## Computed formation energy, density of states near the Fermi level and volume per atom of crystals that contain silicon

Here we turn to 10 crystals that contain silicon. Their formation energy, density of states near the Fermi level and volume per atom, as listed in the table, come from calculations with PBE performed in VASP.

| crystal | formation energy (eV/atom) | DOS within 0.2 eV of the Fermi level (states/eV per atom) | volume per atom (Å³) |
|---|---|---|---|
| Si5Ge4Sn (R3m) | 0.066 | 0.083 | 23.07 |
| CoPtSi2 (Pmn2_1) | -0.608 | 0.216 | 13.58 |
| ZnAgSi (P-6m2) | 0.248 | 0.227 | 17.08 |
| Si2Ge3Pb2C (Amm2) | 0.333 | 0.302 | 23.96 |
| TiNbVSi6 (P2) | -0.526 | 0.304 | 13.92 |
| ZrIrSi2 (Pmn2_1) | -0.723 | 0.419 | 15.65 |
| Ti2Si (R-3m) | -0.182 | 0.536 | 17.47 |
| Ti3MoSi4 (Pm) | -0.638 | 0.607 | 14.68 |
| Hf2NbMoSi4 (Pmmm) | -0.282 | 0.636 | 16.39 |
| TaSi2Ge3 (P3m1) | 0.425 | 0.645 | 22.92 |

Where the volume per atom is larger, the formation energy is usually higher too. Counter to this trend, the volume per atom of ZrIrSi2 (15.65 Å³) is larger than that of CoPtSi2 (13.58 Å³), and yet the formation energy of ZrIrSi2 (-0.723 eV/atom) is lower than that of CoPtSi2 (-0.608 eV/atom).